Calculations with SCAN in VASP provided the band gap, mean nearest-neighbour distance and formation energy of 9 crystals that contain tellurium, which are listed in the table below.

```
crystal,structure,band gap (eV),mean nearest-neighbour distance (Å),formation energy (eV/atom)
LiY3Te2S3,P-62m,1.9,2.547,-1.5492
Mg2TeSe,R3m,2.3,2.626,-1.1887
PtTe,NiAs type,0.0,2.776,-0.3011
PdTe,NiAs type,0.0,2.785,-0.4219
TaTe4,P4/mcc,0.0,2.869,-0.2393
Ge3Te2Se,C2/m,0.2,2.876,-0.0733
Ca2TeSe,R3m,3.0,2.895,-1.7438
GeSnTeS,P4/mmm,0.0,2.911,-0.0536
Pb2TeS,R-3m,0.8,3.060,-0.4971
```

Crystals with a higher formation energy tend to have a smaller band gap. The comparison of Ge3Te2Se with PdTe departs from the trend: the formation energy is -0.0733 eV/atom for Ge3Te2Se and -0.4219 eV/atom for PdTe, but the band gap is 0.2 eV and 0.0 eV, so Ge3Te2Se has the larger value. Of all entries, GeSnTeS shows the highest formation energy and Ca2TeSe the lowest, with values of -0.0536 eV/atom and -1.7438 eV/atom.